**The lattice parameter b and lattice parameter a of crystals of space group Pmmn**

The table lists 6 crystals of space group Pmmn with their lattice parameter b and lattice parameter a. All values were calculated with PBE+D3(BJ) in Quantum ESPRESSO 7.5.

```
crystal  b (Å)  a (Å)
AlOF      3.67  2.868
CuTe      3.98  3.121
AlClO     3.64  3.154
GaSBr     5.05  3.541
InBrO     4.08  3.657
CuBiSe2   4.15  3.944
```

The lattice parameter a is largest for CuBiSe2 (3.944 Å) and smallest for AlOF (2.868 Å). Crystals with a larger lattice parameter b mostly have a larger lattice parameter a as well. AlOF and AlClO go against this. AlOF has a larger lattice parameter b (3.67 Å against 3.64 Å), yet its lattice parameter a is smaller (2.868 Å against 3.154 Å).